This page collects the volume per atom and density of 12 crystals of space group C2/m that contain selenium, as calculated with PBE in CP2K. The mean atomic mass depends only on the formula, so it is not an outcome of the calculations.

```
crystal      volume per atom (Å³)  mean atomic mass (u)  density (g/cm³)
Li5TaSe5                     21.6                  55.5             4.26
Nb2Se5                       35.3                  83.0             3.90
Cs2Ni2PdSe4                  29.7                  89.5             5.00
HgPtSe2                      28.1                 138.4             8.18
PdTeSe                       23.5                 104.3             7.37
Cd5SeS4                      21.8                  76.9             5.87
Zr3Hf2Se10                   22.4                  94.7             7.02
CdPb3Se4                     28.6                 131.2             7.61
Sr2PtSeO6                    15.7                  54.5             5.78
AlGaSe3                      23.8                  66.7             4.66
Ge4SeS3                      20.9                  58.2             4.63
MgCdSe2O8                    14.1                  35.2             4.15
```

On the whole, crystals with a higher density also have a higher mean atomic mass, though the trend is not strict. Comparing Sr2PtSeO6 and Nb2Se5 shows an exception. The density is higher for Sr2PtSeO6 (5.78 g/cm³) than for Nb2Se5 (3.90 g/cm³). The mean atomic mass, however, is lower for Sr2PtSeO6 (54.5 u) than for Nb2Se5 (83.0 u).

Although the atoms of Nb2Se5 are heavier, it is the less dense of the two because they take up more room (35.3 Å³ per atom against 15.7 Å³ for Sr2PtSeO6). HgPtSe2 has the highest density in the table, at 8.18 g/cm³, while Nb2Se5 has the lowest density, at 3.90 g/cm³.

These results say nothing about whether every crystal here can actually be made. Some are known only from calculations.